# Density and Fermi velocity for a set of crystals that contain niobium

Calculations with r2SCAN in VASP have given us the density and Fermi velocity of 10 crystals that contain niobium, which are set out in the table below. The mean atomic mass in the table is not a result of the calculations but follows directly from the formula.

| crystal | mean atomic mass (u) | density (g/cm³) | mean Fermi velocity (×10⁵ m/s) |
|---|---|---|---|
| Nb3W (R-3m) | 115.6 | 11.08 | 5.756 |
| NbMo3 (R-3m) | 95.2 | 9.78 | 7.666 |
| NbAg3 (Cu3Au type) | 104.1 | 9.68 | 1.940 |
| NbAg (R-3m) | 100.4 | 9.48 | 6.114 |
| TaNbSiC (Pmm2) | 78.5 | 8.92 | 3.047 |
| NbC (NiAs type) | 52.5 | 7.63 | 4.477 |
| ZrNbC2 (R-3m) | 52.0 | 7.15 | 6.577 |
| TiNbN2 (R-3m) | 42.2 | 6.92 | 7.289 |
| NbH2 (fluorite) | 31.6 | 6.71 | 5.632 |
| NbAs (wurtzite) | 83.9 | 6.52 | 2.268 |

The highest Fermi velocity in the table belongs to NbMo3 (7.666 ×10⁵ m/s), and the lowest to NbAg3 (1.940 ×10⁵ m/s). Within this set, the mean atomic mass does not follow the Fermi velocity in any recognisable way.